### Point defects in crystals that contain tellurium: calculated distance to the site's neighbours and substitution energy

For 13 point defects in crystals that contain tellurium I calculated the distance to the site's neighbours and substitution energy with rev-vdW-DF2, using Quantum ESPRESSO 7.5. The results are in the table.

```
crystal,crystal structure,defect,mean distance to neighbours (Å),substitution energy (eV)
ScGe2SbTe5,P3m1,"Bi-doped, cell of 36 atoms",3.1333,0.496
GaGe2SbTe5,P3m1,"Cd-doped, cell of 36 atoms",3.0041,-0.032
TaMoTe2S2,P-6m2,"Ga-doped, cell of 24 atoms",2.5461,3.151
TaWTe2Se2,P3m1,"Sb-doped, cell of 24 atoms",2.7457,1.714
Sc2Ge2Te5,P-3m1,"I-doped, cell of 36 atoms",3.1029,0.600
Mo4Te5S3,P3m1,"Se-doped, cell of 36 atoms",2.5494,-0.756
MoTeSe,Pm,"Br-doped, cell of 24 atoms",2.7247,-0.340
WMoTe3S,P3m1,"P-doped, cell of 24 atoms",2.4474,1.173
TiTe2,CdI2 type,"Cl-doped, cell of 27 atoms",2.5568,-1.183
HfWTe3S,P3m1,"Ta-doped, cell of 24 atoms",2.5138,1.191
Ge2As2Te5,P-3m1,"Al-doped, cell of 36 atoms",2.8887,-0.364
Mo2Te2SeS,P3m1,"Ta-doped, cell of 24 atoms",2.6178,-0.675
TiMoTe2S2,P3m1,"Cl-doped, cell of 24 atoms",2.5354,0.500
```

In terms of substitution energy, Ga-doped TaMoTe2S2 was at the top with 3.151 eV and Cl-doped TiTe2 at the bottom with -1.183 eV. Plotting the distance to the site's neighbours against the substitution energy for these crystals gave no clear pattern. The 3 crystals that contain tungsten had a mean substitution energy of 1.359 eV, against 0.140 eV for the rest. All defects were treated as neutral, with energies referenced to exchanging atoms with the pure elements.